# The band gap and mean nearest-neighbour distance of crystals of space group Imm2 that contain sulfur

The table below lists the band gap and mean nearest-neighbour distance of 10 crystals of space group Imm2 that contain sulfur, all calculated with optB88-vdW in CP2K.

```
crystal,band gap (eV),mean nearest-neighbour distance (Å)
TaReMo2S8,0.698,2.420
ReWMo2S8,0.000,2.413
LiIn2BiSeS,0.000,2.621
W3MoS8,0.957,2.421
Mo2Te3S,0.373,2.662
TiReMo2S8,0.000,2.409
Ge3SnSe2S2,0.516,2.603
PtGe3Se2S2,0.000,2.578
WMo3S8,0.915,2.427
Ge3PbSe2S2,0.759,2.629
```

The mean nearest-neighbour distance and the band gap vary largely independently of each other across the table. For ReWMo2S8 and W3MoS8 the mean nearest-neighbour distance is nearly the same, 2.413 Å and 2.421 Å, whereas the band gap differs clearly: 0.000 eV for ReWMo2S8 and 0.957 eV for W3MoS8.